Crystals that contain carbon: calculated Poisson's ratio and elastic constant C13

The table below gives Poisson's ratio and elastic constant C13 for 13 crystals that contain carbon. All values were obtained from PET-OMat-S calculations carried out in UPET.

| crystal | Poisson's ratio | C13 (GPa) |
|---|---|---|
| ZrHfCN (P3m1) | 0.240 | 104.43 |
| TaSnPbC (P3m1) | 0.402 | 35.18 |
| TaNbVC3 (P3m1) | 0.238 | 182.11 |
| Ge4C (I-4m2) | 0.234 | 56.21 |
| YIn3C3 (P6_3/mmc) | 0.234 | 50.62 |
| AlW3C2 (P6_3/mmc) | 0.310 | 190.88 |
| KIn2SbC (P4mm) | 0.320 | 11.44 |
| Si3Ge3SnC (R3m) | 0.255 | 35.65 |
| Ti3V3Tl2C2 (P-4m2) | 0.340 | 107.41 |
| GePb3C2 (P6_3mc) | 0.332 | 45.74 |
| Zr2NbCN2 (P3m1) | 0.261 | 170.98 |
| Si2SnC3 (P3m1) | 0.193 | 63.66 |
| TaNbMoC2 (R3m) | 0.298 | 188.00 |

The data give no clear sign that the elastic constant C13 depends on the Poisson's ratio. The values of the Poisson's ratio span a range between Si2SnC3, at 0.193, and TaSnPbC, at 0.402. For TaNbVC3 and YIn3C3, the Poisson's ratio is nearly the same, 0.238 and 0.234, whereas the elastic constant C13 differs clearly, 182.11 GPa compared with 50.62 GPa.